Volume per atom and density of states near the Fermi level for crystals that contain niobium

We start from a table of 6 crystals that contain niobium. For each one it gives the volume per atom and density of states near the Fermi level, as calculated with PBE+U in the unnamed code.

| crystal | volume per atom (Å³) | DOS within 0.2 eV of the Fermi level (states/eV per atom) |
|---|---|---|
| Sr2ZrNbO6 (P4/mmm) | 13.967 | 0.230 |
| Ba2HfNbO6 (P4/mmm) | 14.448 | 0.252 |
| NbWO4 (Cmmm) | 11.624 | 0.498 |
| TaNbO4 (Cmmm) | 12.002 | 0.506 |
| NbMoO4 (Cmmm) | 11.608 | 0.564 |
| NbRuO4 (Cmmm) | 11.458 | 0.572 |

The density of states near the Fermi level ranges from 0.230 states/eV per atom for Sr2ZrNbO6 up to 0.572 states/eV per atom for NbRuO4. On the whole, the volume per atom decreases as the density of states near the Fermi level increases. Check Ba2HfNbO6 and Sr2ZrNbO6 for yourself. Ba2HfNbO6 has the higher density of states near the Fermi level (0.252 states/eV per atom, against 0.230 states/eV per atom for Sr2ZrNbO6), yet its volume per atom (14.448 Å³) is larger than that of Sr2ZrNbO6 (13.967 Å³).